Calculated values, r2SCAN+D4 in VASP: ionisation energy, minimum direct gap and electron affinity for 6 films with (10-10) faces, one row per crystal. I used structures relaxed beforehand with PBEsol.

| crystal | crystal structure | film | ionisation energy (eV) | minimum direct gap (eV) | electron affinity (eV) |
|---|---|---|---|---|---|
| C(10-10) | P6_3/mmc | 4.3 Å, H-capped | 3.64 | 3.0 | 0.7 |
| Sr2MgH6(10-10) | P-3m1 | 18.7 Å | 3.02 | 2.2 | 0.8 |
| GaN(10-10) | wurtzite | 11.0 Å | 5.85 | 1.9 | 3.9 |
| CdTe(10-10) | wurtzite | 15.9 Å | 5.48 | 1.6 | 3.8 |
| HgTe(10-10) | wurtzite | 16.0 Å | 5.00 | 0.4 | 4.6 |
| Mg2ZnO3(10-10) | P-3m1 | 10.4 Å | 4.02 | 0.4 | 3.7 |

Crystals with a higher ionisation energy mostly have a larger electron affinity as well, though not in every case. Compare C(10-10) and Sr2MgH6(10-10). The ionisation energy of C(10-10) is higher (3.64 eV against 3.02 eV), and still its electron affinity is smaller (0.7 eV against 0.8 eV). Of all rows, HgTe(10-10) shows the largest electron affinity, at 4.6 eV. The smallest electron affinity belongs to C(10-10), at 0.7 eV.